I computed the volume per atom and formation energy for 9 crystals that contain aluminium with PET-OMat-S, using UPET, and collect the results in the following table. The column of mean atomic mass needs no calculation, since the formula determines it.

```
crystal              volume per atom (Å³)  formation energy (eV/atom)  mean atomic mass (u)
NbAlW (P-6m2)                       16.98                       0.160                   101
CaAlAgAs2 (Pmmm)                    27.75                      -0.133                    65
Al5W (R32)                          15.44                      -0.142                    53
Mn2AlW (Heusler)                    12.88                      -0.241                    80
AlFe2Co3 (P-3m1)                    11.58                      -0.250                    53
AlIn3As4 (Cc)                       27.96                      -0.284                    84
MnAl2Ni (P4/mmm)                    12.58                      -0.479                    42
Al2Ga3N5 (I-4m2)                    11.30                      -0.885                    33
Y2Sc3AlIn2N8 (Pmm2)                 12.38                      -1.175                    43
```

The volume per atom ranges from 11.30 Å³ for Al2Ga3N5 up to 27.96 Å³ for AlIn3As4. In most cases, the crystal with the higher mean atomic mass also has the larger volume per atom. The tendency does not hold for AlFe2Co3 and MnAl2Ni: although the mean atomic mass of AlFe2Co3 (53 u) is higher than that of MnAl2Ni (42 u), the volume per atom of AlFe2Co3 (11.58 Å³) is smaller than that of MnAl2Ni (12.58 Å³).